For 11 sheets that contain sulfur, we calculated the band gap and effective electron mass with GLLB-SC in GPAW, and the results are listed in the table. Before these calculations, the structures had been relaxed with r2SCAN+D3(BJ), which is not the method used for the values here.

```
crystal	form	band gap (eV)	electron mass (mₑ)
TiPt2Se4S2	2 layers	0.701	1.00
Hf2TiS6	2 layers	1.366	0.62
ZrS2	3 layers	2.296	0.57
GaS	4 layers	2.981	0.50
HfS2	2 layers	2.369	0.48
WMoTe2S2	2 layers	1.714	0.48
Ga2SeS	2 layers	2.950	0.47
W2TeS3	2 layers	1.400	0.43
W2TeSe2S	single layer	2.015	0.42
HfPtSe2S2	single layer	1.107	0.40
SnSeS	5 layers	0.827	0.37
```

Sorting the table by effective electron mass does not put the band gap in any recognisable order.